**Calculated minimum direct gaps for crystals that contain selenium**

The 13 crystals that contain selenium in the table come with their minimum direct gaps. These are LDA results from GPAW 26.7.0 with local orbitals. The crystal structures were relaxed beforehand with rev-vdW-DF2. Mean atomic masses were not calculated. They were taken from the formulas.

```
crystal,structure,mean atomic mass (u),minimum direct gap (eV)
Pb4TeSe3,P4mm,149,0.3
PbSe,Cmcm,143,0.7
SnPbTeSe,R3m,133,0.2
W4Te3Se5,Pm,126,0.9
GeSnTeSe,R3m,99,0.4
ZrPtSnSe6,R3,98,0.7
Ge2Sn2TeSe3,Pm,93,0.6
GeSnSe2,Pmc2_1,87,0.8
SeBr,Aea2,79,1.2
GeSe2,Fdd2,77,1.3
Ge3SnSe3S,Pm,76,0.8
Ge4Se3S,Pm,70,0.9
Zn3SeC,R32,57,1.0
```

Crystals with a higher mean atomic mass mostly have a smaller minimum direct gap. The tendency does not hold for W4Te3Se5 compared with Ge2Sn2TeSe3. W4Te3Se5 has the higher mean atomic mass, 126 u against 93 u. Its minimum direct gap of 0.9 eV is still larger than the 0.6 eV of Ge2Sn2TeSe3. The 3 crystals that contain lead have a mean minimum direct gap of 0.4 eV. The others average 0.9 eV. Compare GeSe2 and Ge3SnSe3S. The mean atomic mass is almost equal (77 u and 76 u). The minimum direct gap is clearly different (1.3 eV and 0.8 eV). GeSe2 has the largest minimum direct gap here (1.3 eV). SnPbTeSe has the smallest (0.2 eV).